Crystals that contain oxygen: static permittivity and lattice thermal conductivity at 300 K

This table reports calculated static permittivity and lattice thermal conductivity at 300 K for 9 crystals that contain oxygen. The calculations were made with PBEsol in Quantum ESPRESSO. The mean atomic mass follows directly from the formula and does not depend on the calculations.

```
crystal  structure  mean atomic mass (u)  static relative permittivity  lattice thermal conductivity at 300 K (W/(m K))
MgZnO2         R3m                    30                           7.6                                               41
NaScO2        R-3m                    25                          15.8                                               12
YCuO2     P6_3/mmc                    46                          11.0                                               18
LaClO       P4/nmm                    63                          15.4                                                5
MgZnO2        Pmmn                    30                          16.6                                               11
SrO      rock salt                    52                          19.4                                               12
BeO       P4_2/mnm                    13                           6.9                                              212
LiAlO2    P4_12_12                    16                           6.3                                               17
NaRhO2        R-3m                    39                          10.3                                               37
```

Where one crystal has a higher lattice thermal conductivity at 300 K than another, its static permittivity is in most cases lower. Compared with LaClO, SrO has a higher lattice thermal conductivity at 300 K, 12 W/(m K) against 5 W/(m K). Its static permittivity, however, is higher: 19.4 for SrO and 15.4 for LaClO. SrO has the highest static permittivity in the table, at 19.4, while LiAlO2 has the lowest, at 6.3.